# Band gap and lattice parameter a of crystals of space group P4mm that contain oxygen

Here 12 crystals of space group P4mm that contain oxygen are set side by side by their band gap and lattice parameter a. Every value was computed with LDA using the unnamed plane-wave code.

```
crystal    band gap (eV)  a (Å)
YbWSnO6             0.00  3.849
CuSnO2              0.00  3.740
CdSnO2              0.40  3.856
ZnSnO2              1.45  3.795
SnPbO3              1.45  4.036
MgSnO2              1.46  3.792
BaTiO3              1.85  3.926
PbZrO3              2.10  4.078
HfPbO3              2.15  4.065
Ba2ZrTiO6           2.43  5.683
Ba2TiSnO6           2.81  5.650
Sr2TiSnO6           3.14  5.552
```

A near tie in lattice parameter a (3.740 Å for CuSnO2, 3.795 Å for ZnSnO2) does not carry over to the band gap, which is 0.00 eV for CuSnO2 and 1.45 eV for ZnSnO2. In most cases, the crystals with the larger lattice parameter a are also the ones with the larger band gap.

The comparison between CdSnO2 and MgSnO2 breaks the pattern. The lattice parameter a is 3.856 Å for CdSnO2 and 3.792 Å for MgSnO2, but the band gap of CdSnO2, 0.40 eV, is smaller than the 1.46 eV found for MgSnO2. Another counterexample comes from Ba2ZrTiO6 and Sr2TiSnO6. Although Ba2ZrTiO6 has a larger lattice parameter a (5.683 Å versus 5.552 Å), its band gap is smaller than that of Sr2TiSnO6, at 2.43 eV against 3.14 eV. Averaged over the 4 crystals that contain titanium, the band gap comes to 2.56 eV. The remaining crystals average 1.13 eV.